**Table of shear modulus, elastic constant C11 and elastic constant C12 for crystals of three elements**

Scope: 16 crystals of three elements. Quantities: shear modulus, elastic constant C11 and elastic constant C12. Method: PBEsol+D3(BJ), run in SIESTA 5.4.2.

```
crystal,shear modulus (GPa),C11 (GPa),C12 (GPa)
LuAl3O6 (R3),112.82,394.5,163.91
Ca2MgO3 (P-3m1),91.33,242.7,76.88
MgGeN2 (R3m),66.52,256.1,95.40
CdSnO3 (R32),50.94,253.3,157.77
Ca2ZnN2 (I4/mmm),48.89,180.2,55.53
Ga2AsP (P-4m2),47.14,150.0,28.39
Al5As2P3 (I-4m2),42.83,149.3,35.88
In3BP4 (P-43m),40.76,121.7,66.61
AlInAs2 (P3m1),31.39,112.8,49.78
RbLaF4 (R-3m),25.47,97.7,44.20
GaInTe2 (R3m),21.11,70.8,24.91
NaCdF3 (cubic perovskite),17.39,139.0,30.56
MgZnSe2 (P6_3mc),16.56,81.3,48.36
Cd4HgSe5 (I-4m2),13.33,79.7,39.89
Cd2HgTe3 (P3m1),12.59,72.5,41.31
Cd2HgSe3 (P3m1),11.99,87.7,57.12
```

The extremes of elastic constant C11 are 394.5 GPa for LuAl3O6 and 70.8 GPa for GaInTe2. As a rule, the shear modulus is higher for the crystals whose elastic constant C11 is higher. Compare Cd2HgSe3 and GaInTe2. The elastic constant C11 is 87.7 GPa for Cd2HgSe3 and 70.8 GPa for GaInTe2, and the shear modulus is 11.99 GPa for Cd2HgSe3 and 21.11 GPa for GaInTe2. The crystal with the higher elastic constant C11 thus has the lower shear modulus, against the tendency. The 3 crystals that contain oxygen have a mean elastic constant C11 of 296.8 GPa. The others average 123.0 GPa.